Computed maximum atomic spin moments across crystals of space group I4/mmm

The table below lists the maximum atomic spin moments of 10 crystals of space group I4/mmm, calculated with WC in Quantum ESPRESSO. Before these calculations, all structures were relaxed using PBEsol. The mean atomic mass is not a calculated result. It follows directly from the formula.

| crystal | max. spin moment of an atom (μB) | mean atomic mass (u) |
|---|---|---|
| KFe2Sb2 | 2.1 | 78.9 |
| KFe2As2 | 0.8 | 60.1 |
| Sr2RhO4 | 0.5 | 48.9 |
| Fe2CoPt | 2.7 | 91.4 |
| Ni | 0.6 | 58.7 |
| CoAg2 | 1.8 | 91.6 |
| CoCu2 | 1.7 | 62.0 |
| MnCo2NiPd12 | 3.8 | 94.3 |
| Mn2NiPd | 3.6 | 68.7 |
| Fe4CoNi3 | 2.6 | 57.3 |

By and large, mean atomic mass increases along with maximum atomic spin moment across these crystals. Compare Mn2NiPd with CoAg2. The maximum atomic spin moment of Mn2NiPd is larger (3.6 μB against 1.8 μB), yet its mean atomic mass (68.7 u) is lower than that of CoAg2 (91.6 u). Comparing Fe4CoNi3 with CoCu2 gives another exception. The maximum atomic spin moment is larger for Fe4CoNi3 (2.6 μB, compared with 1.7 μB for CoCu2), yet the mean atomic mass of Fe4CoNi3 is lower (57.3 u, compared with 62.0 u for CoCu2).